Each row of the table belongs to one of 12 films that contain gallium and gives ionisation energy, surface energy, minimum direct gap and electron affinity, calculated with PBEsol in VASP 6.6.1.

| crystal | crystal structure | film | ionisation energy (eV) | surface energy (J/m²) | minimum direct gap (eV) | electron affinity (eV) |
|---|---|---|---|---|---|---|
| AlGa2N3(11-20) | P3m1 | 9.5 Å | 5.764 | 2.1 | 1.932 | 3.88 |
| Al3Ga2As2P3(010) | Cm | 3.9 Å | 5.697 | 0.7 | 2.016 | 3.81 |
| GaAlP2(010) | Pmc2_1 | 6.7 Å | 5.516 | 0.9 | 1.683 | 3.83 |
| GaTlAsP(11-20) | P3m1 | 4.1 Å | 5.438 | 0.3 | 1.670 | 3.83 |
| Ga3NO3(0001) | P6_3/m | 7.8 Å | 5.363 | 1.2 | 0.720 | 4.65 |
| AlGa3As2P2(010) | Cm | 5.9 Å | 5.285 | 0.8 | 0.443 | 5.04 |
| GaCuSeS(11-20) | P3m1 | 5.8 Å | 5.245 | 0.3 | 0.703 | 4.54 |
| AlGaIn2Sb4(11-20) | P3m1 | 4.5 Å | 5.143 | 0.4 | 1.361 | 3.78 |
| Ga2InAs3(11-20) | P3m1 | 8.2 Å | 4.963 | 0.6 | 1.061 | 3.97 |
| GaIn2As3(11-20) | P3m1 | 8.4 Å | 4.951 | 0.5 | 0.950 | 4.00 |
| Ga5SbAs4(11-20) | R3m | 8.1 Å | 4.854 | 0.6 | 1.106 | 4.05 |
| GaIn4SbAs4(11-20) | R3m | 6.5 Å | 4.850 | 0.6 | 0.543 | 4.57 |

- On the whole, the crystals with a larger minimum direct gap are those with a smaller electron affinity, with some exceptions.
- Compare AlGa2N3(11-20) with AlGaIn2Sb4(11-20): AlGa2N3(11-20) has the larger minimum direct gap, 1.932 eV against 1.361 eV, and still its electron affinity (3.88 eV) is larger than that of AlGaIn2Sb4(11-20) (3.78 eV).
- With 2.016 eV, Al3Ga2As2P3(010) has the largest minimum direct gap in the table, while AlGa3As2P2(010) has the smallest, 0.443 eV.